**Density, mean nearest-neighbour distance and minimum optical phonon frequency across crystals that contain arsenic**

Calculated density, mean nearest-neighbour distance and minimum optical phonon frequency for 10 crystals that contain arsenic follow. Method: PBEsol, program: unnamed code.

```
crystal    structure  density (g/cm³)  mean nearest-neighbour distance (Å)  min. optical phonon at Γ (cm⁻¹)
Al6SbAsP4       C222              3.0                               2.4095                             86.3
Al3InAs4       P-43m              4.3                               2.4836                             65.8
Ga4AsP3          R3m              4.5                               2.3640                             56.0
GaAlAs2         P3m1              4.5                               2.4510                             39.7
Ga2AsP            Cm              4.8                               2.3787                             63.5
In2BAsP2          Cm              5.1                               2.1976                             46.5
GaIn3As4        P3m1              5.5                               2.5650                             35.1
GaIn5As6        P3m1              5.5                               2.5880                             27.9
InAs        wurtzite              5.6                               2.6335                             38.2
In3Sb2As       I-4m2              5.7                               2.7424                             36.2
```

At the top of the minimum optical phonon frequency range is Al6SbAsP4 with 86.3 cm⁻¹. At the bottom is GaIn5As6 with 27.9 cm⁻¹. As a rule, the density is lower in crystals whose minimum optical phonon frequency is higher.

The tendency does not hold for In3Sb2As and GaIn5As6. Despite a higher minimum optical phonon frequency (36.2 cm⁻¹ against 27.9 cm⁻¹), In3Sb2As has a higher density, 5.7 g/cm³ against 5.5 g/cm³. For the 4 crystals that contain phosphorus, the mean minimum optical phonon frequency comes to 63.1 cm⁻¹. The other crystals give 40.5 cm⁻¹.